**Elastic constant C33, Poisson's ratio and longitudinal speed of sound in crystals of space group I-4m2**

The table lists the elastic constant C33, Poisson's ratio and longitudinal speed of sound of 15 crystals of space group I-4m2, calculated with PET-OMAD-S in UPET.

```
crystal     C33 (GPa)  Poisson's ratio  longitudinal speed of sound (km/s)
Mg4CdS5          68.1             0.36                                5.45
ZrNiRuSi2       308.0             0.29                                6.44
MgCd2Te2S        53.0             0.37                                3.51
In2BSb3          89.1             0.32                                3.78
Be2HgTe2Se       88.1             0.29                                3.81
Si5Ge3C2        192.5             0.26                                7.06
In2AgAsSe2       65.0             0.35                                3.62
SiGe9           105.4             0.25                                4.91
Al2GaSb2As       80.3             0.27                                4.53
Ga3As2P         102.2             0.26                                4.92
Zn2BeSe3         98.3             0.29                                4.68
Si4Ge5Pb         97.6             0.34                                4.49
Ga3AsP2         110.9             0.26                                5.33
Ge4SnPb          70.1             0.31                                3.55
HfTaNb2C4       584.3             0.26                                6.60
```

The elastic constant C33 ranges from 53.0 GPa for MgCd2Te2S to 584.3 GPa for HfTaNb2C4. The data show a tendency for the elastic constant C33 to be higher in crystals whose longitudinal speed of sound is higher. Mg4CdS5 and Si4Ge5Pb run counter to this trend. The longitudinal speed of sound is 5.45 km/s for Mg4CdS5 and 4.49 km/s for Si4Ge5Pb, whereas the elastic constant C33 is 68.1 GPa and 97.6 GPa, so that the elastic constant C33 of Mg4CdS5 is lower despite its higher longitudinal speed of sound.